### Calculated shear modulus and elastic constant C33 of crystals that contain nitrogen

We calculated the shear modulus and elastic constant C33 of 15 crystals that contain nitrogen with rev-vdW-DF2, using VASP, and the results are listed below.

| crystal | shear modulus (GPa) | C33 (GPa) |
|---|---|---|
| B3SbN2 (R32) | 29 | 28.0 |
| GaBN2 (P-6m2) | 31 | 27.6 |
| B3AsN2 (R32) | 36 | 25.8 |
| BSbN2 (P-3m1) | 36 | 28.5 |
| B3PN2 (R32) | 41 | 25.0 |
| GaBAsN (P-6m2) | 41 | 24.9 |
| AlN (P-6m2) | 50 | 38.5 |
| InN (wurtzite) | 51 | 213.0 |
| B4PN3 (P-6m2) | 61 | 33.4 |
| B2SbN3 (P6_3/mcm) | 72 | 134.4 |
| BN (P6_3/mmc) | 93 | 36.2 |
| BN (P-6m2) | 96 | 36.2 |
| BN (R3m) | 97 | 36.3 |
| AlBAsN (R3m) | 104 | 345.0 |
| AlN (wurtzite) | 123 | 361.9 |

Crystals with a higher elastic constant C33 tend to have a higher shear modulus as well, though not in every case. The tendency does not hold for B3SbN2 and GaBAsN. The elastic constant C33 of B3SbN2 is 28.0 GPa and that of GaBAsN is 24.9 GPa, but the shear modulus of B3SbN2 (29 GPa) is lower than that of GaBAsN (41 GPa).